Change in volume per atom, distance to the site's neighbours and maximum gap near the Fermi level across point defects in crystals that contain tellurium

Below you'll find change in volume per atom, distance to the site's neighbours and maximum gap near the Fermi level for 10 point defects in crystals that contain tellurium. These are calculated values (PBEsol, run in VASP).

| crystal | crystal structure | defect | change in volume (%) | mean distance to neighbours (Å) | max. gap near the Fermi level (eV) |
|---|---|---|---|---|---|
| Be4TeO7 | F-43m | Cl-doped, cell of 48 atoms | 4.1 | 1.972 | 2.0 |
| HgCdTe2 | P-4m2 | Bi-doped, cell of 32 atoms | 2.4 | 3.027 | 0.3 |
| Zn2TeSe | Pm | I-doped, cell of 24 atoms | 2.2 | 2.814 | 0.9 |
| Zn5Te2Se2S | Imm2 | 10% Ga | 1.9 | 2.528 | 0.6 |
| Cd4TeSeS2 | I-42m | I-doped, cell of 32 atoms | 1.4 | 2.982 | 0.5 |
| Mg3Te2Se | C2/m | 12.5% Cl | 0.8 | 2.973 | 0.5 |
| ZnTe | P6_222 | 8.33% Bi | 0.5 | 2.663 | 0.2 |
| Mg2Cd4TeSe5 | P3m1 | Zn-doped, cell of 48 atoms | −0.6 | 2.544 | 0.2 |
| LiInTe2 | I-42d | Ga-doped, cell of 32 atoms | −1.2 | 2.630 | 1.5 |
| Mg2ZnCdTe4 | Cm | P-doped, cell of 32 atoms | −2.2 | 2.466 | 1.3 |

There's no clear trend linking the distance to the site's neighbours to the change in volume per atom among these crystals. Cl-doped Be4TeO7 has the largest change in volume per atom in the table (4.1 %), and P-doped Mg2ZnCdTe4 has the smallest change in volume per atom (−2.2 %).